Electron affinity, band gap and ionisation energy for films with (11-20) faces

The table lists the electron affinity, band gap and ionisation energy of 9 films with (11-20) faces. All values were calculated with PBEsol in SIESTA. The crystal structures were relaxed beforehand with LDA.

```
crystal          crystal structure    film  electron affinity (eV)  band gap (eV)  ionisation energy (eV)
Zn5TeSe4(11-20)                R3m   6.0 Å                     3.7           1.93                   5.607
GaAuTe2(11-20)                P3m1   4.4 Å                     3.7           1.48                   5.218
GaInSbAs(11-20)               P3m1   4.3 Å                     3.7           1.46                   5.156
In3AsP2(11-20)                P3m1   6.2 Å                     4.6           0.45                   5.059
CdPbTe2(11-20)                R-3m   4.4 Å                     3.8           1.05                   4.847
In4As3N(11-20)                 R3m  10.2 Å                     4.4           0.41                   4.827
KScO2(11-20)                  R-3m   7.9 Å                     0.4           3.11                   3.469
BaCa2Sb2(11-20)              P-3m1  10.2 Å                     1.9           1.41                   3.353
Y2ScInN4(11-20)               R-3m   6.7 Å                     2.2           1.06                   3.312
```

Top of the range in band gap: KScO2(11-20), 3.11 eV. Bottom: In4As3N(11-20), 0.41 eV. A larger electron affinity usually goes with a smaller band gap in this table. Not all pairs follow the trend. Zn5TeSe4(11-20) has a larger electron affinity than BaCa2Sb2(11-20) (3.7 eV vs. 1.9 eV). Its band gap is larger, though: 1.93 eV vs. 1.41 eV. Mean band gap: 0.84 eV for the 4 crystals that contain indium, 1.80 eV for the others.